The table below gives the volume per atom, elastic constant C33 and elastic constant C11 of 10 crystals of space group R-3m, calculated with SevenNet-0 in SevenNet 0.13.0. Whether every crystal here can be made is beyond what these calculations show. Some of them exist only on paper.

| crystal | volume per atom (Å³) | C33 (GPa) | C11 (GPa) |
|---|---|---|---|
| Pb2TeSe | 32.8 | 60 | 66.48 |
| CaSnS2 | 24.8 | 75 | 84.94 |
| SrReF6 | 14.2 | 85 | 60.52 |
| CaPbS2 | 25.4 | 85 | 87.22 |
| Al2Tl2SO3 | 20.0 | 95 | 143.38 |
| Mn3Fe2Co3 | 11.1 | 209 | 184.09 |
| TaNb4N5 | 11.2 | 248 | 300.28 |
| Zr2Ti2VN5 | 10.6 | 328 | 334.92 |
| Al2PN | 11.7 | 339 | 89.16 |
| CoNiPt4Ru2 | 14.1 | 385 | 356.31 |

Crystals with a higher elastic constant C11 tend to have a higher elastic constant C33 as well. For Mn3Fe2Co3 and Al2PN, the relation is reversed. The elastic constant C11 of Mn3Fe2Co3 is higher (184.09 GPa against 89.16 GPa), but its elastic constant C33 is lower (209 GPa against 339 GPa). Taking only the 3 crystals that contain nitrogen, the elastic constant C33 averages 305 GPa. The remaining crystals average 142 GPa.